What follows is a table of maximum atomic spin moments for 12 crystals of four elements, computed with VASP at the LDA level. Structural relaxation was done in a separate, earlier step with PBEsol, and the values here were computed on the resulting structures. No calculation is needed for the mean atomic mass, which is obtained from the composition given by the formula.

\begin{tabular}{lrrr}
\hline
crystal & structure & mean atomic mass (u) & max. spin moment of an atom (μB) \\
\hline
Nb2Fe8WMo & P3m1 & 76 & 0.6 \\
HfVSn2S8 & C2/m & 60 & 0.7 \\
Li4Fe3CoS8 & R-3m & 32 & 0.9 \\
ZrFe6SiGe5 & P-6m2 & 63 & 1.2 \\
Sr3Co2Br2O5 & I4/mmm & 52 & 1.2 \\
Fe2PbS2O & Pmmn & 67 & 2.3 \\
CaFe2S2O & Pmmn & 39 & 2.5 \\
SrFe2S2O & Pmmn & 47 & 2.8 \\
Cr4InAuS8 & F-43m & 55 & 2.8 \\
BaFe2S2O & Pmmn & 55 & 2.9 \\
Cr4InAuTe8 & F-43m & 110 & 2.9 \\
MnFe3CoNi3 & Amm2 & 57 & 3.0 \\
\hline
\end{tabular}

In this table, the maximum atomic spin moment and the mean atomic mass show no clear relation to each other. The maximum atomic spin moment is largest for MnFe3CoNi3, with 3.0 μB, and smallest for Nb2Fe8WMo, with 0.6 μB.